## Crystals of space group P-4m2: maximum zone-centre phonon frequency without LO shift, volume per atom and minimum optical phonon frequency

For 11 crystals of space group P-4m2, we worked out the maximum zone-centre phonon frequency without LO shift, volume per atom and minimum optical phonon frequency. The method was SevenNet-0+D3(BJ), and the program was SevenNet 0.13.0. The table shows the values.

```
crystal	max. phonon at Γ, no LO shift (cm⁻¹)	volume per atom (Å³)	min. optical phonon at Γ (cm⁻¹)
NbAlO4	717.78	9.81	-112.66
Zr3GeO8	674.08	11.15	-171.25
LuNbO4	656.25	10.94	-85.72
YNbO4	651.84	11.39	-106.97
ScNbO4	649.95	10.47	-79.53
ZrHfO4	639.60	11.23	63.83
Al4Sb3P	362.46	26.44	49.87
Al2BiAs	304.52	26.74	74.13
In4Sb3P	269.15	32.48	34.16
GaInSb2	184.34	31.83	50.84
HgCdTe2	145.23	35.04	19.24
```

The maximum zone-centre phonon frequency without LO shift and the volume per atom tend to move in opposite directions. A crystal with a higher maximum zone-centre phonon frequency without LO shift usually has a smaller volume per atom. The trend does not hold for Zr3GeO8 and ScNbO4. Zr3GeO8 has a maximum zone-centre phonon frequency without LO shift of 674.08 cm⁻¹ and ScNbO4 one of 649.95 cm⁻¹. Still, the volume per atom of Zr3GeO8 is larger: 11.15 Å³ against 10.47 Å³.

In the table, a negative phonon frequency stands for an imaginary frequency. An imaginary frequency means that the structure is not stable in this form.